Crystals that contain copper: density, formation energy and volume per atom

We calculated the density, formation energy and volume per atom of 7 crystals that contain copper with PBE, using GPAW, and collected the results in the table below.

```
crystal            density (g/cm³)  formation energy (eV/atom)  volume per atom (Å³)
ScZn2CuS4 (I-42m)              3.7                      -0.982                  20.8
CaCuSi (P-62m)                 3.9                      -0.264                  18.7
Cu3AsP2Cl2 (Fmm2)              4.0                      -0.102                  20.8
Cs2CuAsI6 (Fm-3m)              4.9                      -0.835                  39.3
LiCu3 (I4/mmm)                 6.7                      -0.043                  12.2
CoCu2 (fluorite)               7.3                       0.671                  14.2
Co3Cu (C2/m)                   8.9                       0.105                  11.2
```

There is a clear tendency here. Where the density is higher, the formation energy is usually higher too. Cs2CuAsI6 and CaCuSi are an exception. Cs2CuAsI6 has a higher density than CaCuSi (4.9 g/cm³ and 3.9 g/cm³), but a lower formation energy (-0.835 eV/atom and -0.264 eV/atom). The highest formation energy belongs to CoCu2 (0.671 eV/atom), the lowest formation energy to ScZn2CuS4 (-0.982 eV/atom).